Data memo: shear modulus, formation energy and longitudinal speed of sound of crystals of two elements

The table lists the shear modulus, formation energy and longitudinal speed of sound of 8 crystals of two elements, calculated with PET-MAD-S 1.6 in UPET.

```
crystal           shear modulus (GPa)  formation energy (eV/atom)  longitudinal speed of sound (km/s)
NbC (NiAs type)                148.22                      -0.619                                8.12
IrSi (P2_13)                    78.37                      -0.624                                4.81
Al7Ir (Cmmm)                    52.45                      -0.252                                5.91
SnS2 (Fd-3m)                    28.52                      -0.521                                4.46
Zn2Au3 (R-3m)                   16.25                      -0.058                                2.95
Li2S3 (Cmc2_1)                  15.38                      -0.840                                4.92
LiGa2 (fluorite)                 9.64                       0.018                                3.32
AuSn (CsCl type)                 3.54                       0.064                                2.61
```

Most crystals with a higher shear modulus also show a higher longitudinal speed of sound. Compare SnS2 and Li2S3. The shear modulus is 28.52 GPa for SnS2 and 15.38 GPa for Li2S3, and the longitudinal speed of sound is 4.46 km/s for SnS2 and 4.92 km/s for Li2S3. The crystal with the higher shear modulus thus has the lower longitudinal speed of sound, against the tendency. Of all entries, NbC has the highest shear modulus (148.22 GPa). The lowest belongs to AuSn (3.54 GPa).